Hydrogen interstitials in crystals that contain germanium compared by defect formation energy, maximum shift of a host atom and density of states near the Fermi level

This entry collects the defect formation energy, maximum shift of a host atom and density of states near the Fermi level of 12 hydrogen interstitials in crystals that contain germanium. All values come from PBEsol calculations run in the unnamed plane-wave code.

```
crystal,crystal structure,defect,defect formation energy (eV),max. shift of a host atom (Å),DOS within 0.4 eV of the Fermi level (states/eV per atom)
Si8Ge5Sn,R3m,"H interstitial, cell of 43 atoms",1.052,0.31,0.089
Si2Ge7Sn5,R3m,"H interstitial, cell of 43 atoms",1.002,1.96,0.167
TaGe2,P6_222,"H interstitial, cell of 28 atoms",0.774,0.18,0.312
Si5Ge5Pb2,P3m1,"H interstitial, cell of 37 atoms",0.728,0.57,0.151
CaAu2Ge2,I4/mmm,"H interstitial, cell of 26 atoms",0.570,0.34,0.305
Ti8Si7Ge,C2/m,"H interstitial, cell of 33 atoms",0.498,0.41,0.577
Si3GeSnC3,R3m,"H interstitial, cell of 33 atoms",0.371,0.30,0.114
Si4GeC2,R3m,"H interstitial, cell of 43 atoms",0.313,0.10,0.188
TiSiGe,Fdd2,"H interstitial, cell of 37 atoms",0.250,0.16,0.331
Ti3NbSi3Ge,Pm,"H interstitial, cell of 33 atoms",0.028,0.51,0.551
Co9Ge4B2,I-42m,"H interstitial, cell of 31 atoms",-0.018,0.15,0.876
Ni8Ge,I4/mmm,"H interstitial, cell of 28 atoms",-0.240,0.04,1.371
```

The highest density of states near the Fermi level in the set belongs to the H interstitial in Ni8Ge (1.371 states/eV per atom), and the lowest belongs to the H interstitial in Si8Ge5Sn (0.089 states/eV per atom). Sorting the table by defect formation energy shows the density of states near the Fermi level changing in the opposite direction in most cases, if not in all. Among the crystals that break the pattern are the H interstitial in TaGe2 and the H interstitial in Si3GeSnC3, where a higher defect formation energy for the H interstitial in TaGe2 (0.774 eV against 0.371 eV) goes with a higher density of states near the Fermi level (0.312 states/eV per atom against 0.114 states/eV per atom). A mean density of states near the Fermi level of 0.271 states/eV per atom is found for the 8 crystals that contain silicon, compared with 0.716 states/eV per atom for all other entries. The defects are neutral, and their energies refer to atoms exchanged with the pure elements.